Using VASP with SCAN, we calculated the net spin moments per atom of 7 crystals that contain manganese. Here are the numbers. Before these calculations, all structures were relaxed with PBEsol. We list the mean atomic mass for reference. It is taken from the formula rather than computed.

```
crystal    structure  net moment per atom (μB)  mean atomic mass (u)
MnPd            C2/m                     0.000                    81
KMnCu3S4       P-43m                     0.333                    46
MnFe2PtB4         Pm                     0.679                    51
Sr2Mn2O5        Pbam                     0.889                    41
Ta2Mn2O7       Fd-3m                     0.909                    53
MnAgPtPb       P-43m                     1.133                   141
MnCo2B          Pnma                     1.429                    46
```

We see no clear link between the mean atomic mass and the net spin moment per atom for these crystals. The largest net spin moment per atom in the table belongs to MnCo2B (1.429 μB), and the smallest to MnPd (0.000 μB). Keep in mind that these calculations say nothing about whether each crystal can actually be made. Some are known only on paper.